This entry holds the mean nearest-neighbour distance and maximum zone-centre phonon frequency without LO shift of 10 crystals of space group P-4m2, as calculated with SevenNet-l3i5+D3(BJ) in SevenNet.

| crystal | mean nearest-neighbour distance (Å) | max. phonon at Γ, no LO shift (cm⁻¹) |
|---|---|---|
| LuTaO4 | 2.09 | 696 |
| YTaO4 | 2.14 | 672 |
| ScNbO4 | 2.03 | 648 |
| GaInN2 | 2.03 | 610 |
| SiSnS4 | 2.29 | 538 |
| AlInP2 | 2.42 | 407 |
| InAlSb2 | 2.71 | 290 |
| MgHgI4 | 2.79 | 271 |
| AlInBi2 | 2.81 | 226 |
| GaInSb2 | 2.70 | 192 |

Broadly, a higher maximum zone-centre phonon frequency without LO shift comes with a smaller mean nearest-neighbour distance in this table, although the pattern is not strict. Compare YTaO4 and GaInN2: maximum zone-centre phonon frequency without LO shift 672 cm⁻¹ and 610 cm⁻¹, mean nearest-neighbour distance 2.14 Å and 2.03 Å. Here the crystal with the higher maximum zone-centre phonon frequency without LO shift has the larger mean nearest-neighbour distance, against the trend. MgHgI4 likewise does not follow the pattern when set beside GaInSb2. With 271 cm⁻¹ against 192 cm⁻¹, its maximum zone-centre phonon frequency without LO shift is higher, while its mean nearest-neighbour distance is larger: 2.79 Å for MgHgI4 and 2.70 Å for GaInSb2.